## Table of density of states near the Fermi level, degree of spin polarisation near the Fermi level and net spin moment per atom for crystals of space group P4/mmm

The table lists the density of states near the Fermi level, degree of spin polarisation near the Fermi level and net spin moment per atom of 6 crystals of space group P4/mmm, as calculated with vdW-DF2 in SIESTA. Prior to the calculations, each crystal structure had been relaxed with PBE.

```
crystal  DOS within 0.2 eV of the Fermi level (states/eV per atom)  degree of spin polarisation (%)  net moment per atom (μB)
Co6PbSb                                                      1.653                            80.60                      0.69
Mn2NiAg                                                      0.662                            59.52                      2.09
Mn2NiAu                                                      0.692                            54.32                      2.09
Mn2CdNi                                                      0.770                            52.38                      2.01
FeNi                                                         0.602                            51.13                      1.63
FePt                                                         0.651                            43.77                      1.65
```

Crystals with a higher density of states near the Fermi level tend to have a higher degree of spin polarisation near the Fermi level as well. The tendency does not hold for every pair. For Mn2CdNi, the density of states near the Fermi level is higher than for Mn2NiAg (0.770 states/eV per atom and 0.662 states/eV per atom), but the degree of spin polarisation near the Fermi level is lower (52.38 % and 59.52 %). Among these crystals, the density of states near the Fermi level of Co6PbSb is the highest, at 1.653 states/eV per atom. That of FeNi is the lowest, at 0.602 states/eV per atom. For Mn2NiAg and FePt, the density of states near the Fermi level is nearly equal (0.662 states/eV per atom and 0.651 states/eV per atom), while the degree of spin polarisation near the Fermi level differs markedly (59.52 % and 43.77 %).